# Volume per atom, maximum atomic spin moment and formation energy in a set of crystals that contain manganese

Calculations with PBEsol in Quantum ESPRESSO 7.5 provide the volume per atom, maximum atomic spin moment and formation energy of 17 crystals that contain manganese, which are given in the table below.

```
crystal,volume per atom (Å³),max. spin moment of an atom (μB),formation energy (eV/atom)
Mn8Cr (I4/mmm),10.6,1.00,0.07
Mn2FeCoNi12 (I4/mmm),10.7,3.15,-0.06
Na2VMn3O8 (R-3m),10.7,2.46,-1.87
SrCaTiMnO6 (Pmmm),11.0,2.29,-2.81
Mn3Co5 (Im-3m),11.1,2.72,0.06
MnCo2Pt (Pmmm),11.6,1.55,0.04
MnFe4Pd2Pt (Pmmm),12.8,2.90,0.04
Mn3Zn4Mo (P4/mmm),13.2,3.05,0.16
Mn2Sn (P6_3/mmc),15.2,2.96,0.18
Mn2SiSn (P-6m2),15.6,1.92,-0.09
Mn3NCl3 (Pm-3m),16.0,4.03,-0.28
Cs2MnTlH6 (Fm-3m),16.3,2.63,-0.05
MnPtGe (P4_2/mmc),17.2,3.73,-0.18
Mn2NiPdSb2 (R3m),17.8,3.67,-0.18
Mn2NiAuSb2 (P-62m),17.8,3.80,0.20
MnCdSe2 (R-3m),20.6,4.18,-0.37
MnZnTe2 (Cm),28.6,4.05,-0.16
```

The volume per atom ranges from 10.6 Å³ for Mn8Cr to 28.6 Å³ for MnZnTe2. On the whole, the crystals with the larger maximum atomic spin moment are also those with the larger volume per atom.

Mn2FeCoNi12 and Mn2SiSn form an exception: with maximum atomic spin moment values of 3.15 μB and 1.92 μB, the volume per atom of Mn2FeCoNi12 (10.7 Å³) is smaller than that of Mn2SiSn (15.6 Å³). Separating the 3 crystals that contain cobalt from the others gives mean volumes per atom of 11.1 Å³ and 16.0 Å³, respectively.